For this exercise we computed the formation energies of 13 crystals that contain tantalum with PBE, using VASP 6.6.1, and collected the results in the following table. The mean atomic mass in the table is not a result of the calculations, since it follows directly from the chemical formula.

| crystal | structure | formation energy (eV/atom) | mean atomic mass (u) |
|---|---|---|---|
| Ta2AsP | Pc | -0.72 | 116.95 |
| Ta5Al2C3 | R-3m | -0.60 | 99.47 |
| TaWN2 | P-3m1 | -0.56 | 98.20 |
| HfTaN2 | P4/nmm | -1.30 | 96.86 |
| TaVAsP | Imm2 | -0.64 | 84.45 |
| ZrHfTaN3 | P3m1 | -1.46 | 82.11 |
| TaNbMnNi5 | P2_1/m | -0.23 | 77.78 |
| Ta3Nb3C2N4 | Cm | -0.89 | 75.13 |
| Ta2S5 | Pmmn | -0.71 | 74.60 |
| TaNbO5 | Pmm2 | -2.74 | 50.55 |
| ScTa2GaO8 | Cm | -2.68 | 50.38 |
| TaFeO4 | Cmcm | -2.00 | 50.13 |
| Sr2ScTaO6 | Amm2 | -3.15 | 49.71 |

Of all the crystals here, TaNbMnNi5 has the highest formation energy (-0.23 eV/atom), while Sr2ScTaO6 has the lowest (-3.15 eV/atom). On the whole, the mean atomic mass rises along with the formation energy: where the formation energy is higher, the mean atomic mass is usually higher too. Not every pair follows the trend. Compare TaNbMnNi5 and Ta2AsP: the formation energy is -0.23 eV/atom for TaNbMnNi5 and -0.72 eV/atom for Ta2AsP, while the mean atomic mass is 77.78 u and 116.95 u, so here the mean atomic mass is lower for the crystal whose formation energy is higher. In formation energy, Ta2AsP and Ta2S5 hardly differ (-0.72 eV/atom against -0.71 eV/atom). In mean atomic mass, however, they do: 116.95 u for Ta2AsP, 74.60 u for Ta2S5. For the 4 crystals in the table that contain oxygen, the formation energy averages -2.64 eV/atom. The other crystals have a mean formation energy of -0.79 eV/atom.